For 9 crystals that contain gallium, the lattice thermal conductivity at 300 K and mean nearest-neighbour distance were calculated with PET-OMAD-S, using UPET. The results are collected in the following table.

| crystal | lattice thermal conductivity at 300 K (W/(m K)) | mean nearest-neighbour distance (Å) |
|---|---|---|
| Ga2In4Sb3As3 (P3m1) | 7 | 2.634 |
| Ga3AlAs4 (P3m1) | 25 | 2.452 |
| Ga3Os (P4_2/mnm) | 5 | 2.450 |
| Ga6SbAs4P (P3m1) | 15 | 2.447 |
| GaIn3P4 (P-43m) | 42 | 2.444 |
| Ga3Ru (P4_2/mnm) | 5 | 2.441 |
| Ga3Fe (P4_2/mnm) | 4 | 2.346 |
| Ga2O3 (P6_3/mmc) | 6 | 1.948 |
| GaN (R3m) | 145 | 1.947 |

The lattice thermal conductivity at 300 K ranged from 4 W/(m K) for Ga3Fe to 145 W/(m K) for GaN. In this table, knowing the mean nearest-neighbour distance of a crystal said little about its lattice thermal conductivity at 300 K. For Ga2O3 and GaN, the mean nearest-neighbour distance was almost the same (1.948 Å and 1.947 Å), while the lattice thermal conductivity at 300 K was not (6 W/(m K) and 145 W/(m K)).